Calculated gap between filled and empty levels, maximum shift of a host atom and defect formation energy for oxygen interstitials

Below are gap between filled and empty levels, maximum shift of a host atom and defect formation energy for 15 oxygen interstitials. All numbers come from PBEsol calculations run in GPAW 26.7.0.

| crystal | crystal structure | defect | gap between filled and empty levels (eV) | max. shift of a host atom (Å) | defect formation energy (eV) |
|---|---|---|---|---|---|
| In2CS | R3m | O interstitial, cell of 29 atoms | 0.052 | 0.9 | −0.50 |
| S | P3_121 | O interstitial, cell of 25 atoms | 1.872 | 0.8 | −1.09 |
| Si3GeO8 | Pmmm | O interstitial, cell of 37 atoms | 3.669 | 0.7 | 4.29 |
| SiGeO4 | P-42_1m | O interstitial, cell of 25 atoms | 2.889 | 0.7 | 4.07 |
| Ge3TeSeS | Cm | O interstitial, cell of 25 atoms | 0.000 | 0.6 | −0.51 |
| SiGe5N8 | I-4 | O interstitial, cell of 29 atoms | 1.828 | 0.6 | 0.99 |
| Si3Ge5 | P3m1 | O interstitial, cell of 49 atoms | 0.129 | 0.6 | −1.95 |
| Ge2N2O | Cmc2_1 | O interstitial, cell of 31 atoms | 2.193 | 0.5 | 0.85 |
| GeO2 | P3_221 | O interstitial, cell of 28 atoms | 2.264 | 0.5 | 4.20 |
| SiGe7 | Cmm2 | O interstitial, cell of 33 atoms | 0.051 | 0.5 | −2.09 |
| Si3Ge3N8 | Imm2 | O interstitial, cell of 29 atoms | 0.978 | 0.5 | 1.66 |
| SiGe3 | P3m1 | O interstitial, cell of 33 atoms | 0.195 | 0.4 | −2.05 |
| Ge | P6_3/mmc | O interstitial, +1.5% biaxial strain in the (0001) plane, cell of 37 atoms | 0.000 | 0.4 | −1.51 |
| Ge7Sn | P3m1 | O interstitial, cell of 33 atoms | 0.000 | 0.4 | −1.54 |
| NbAlO4 | I-4m2 | O interstitial, cell of 31 atoms | 1.610 | 0.2 | 1.07 |

Sorting by defect formation energy puts the crystals roughly, but not strictly, in order of rising gap between filled and empty levels. The O interstitial in Ge3TeSeS and the O interstitial in SiGe3 go against this: the O interstitial in Ge3TeSeS has the higher defect formation energy (−0.51 eV against −2.05 eV), yet its gap between filled and empty levels is smaller, 0.000 eV against 0.195 eV. The 5 crystals that contain oxygen have a mean gap between filled and empty levels of 2.525 eV. The others average 0.511 eV.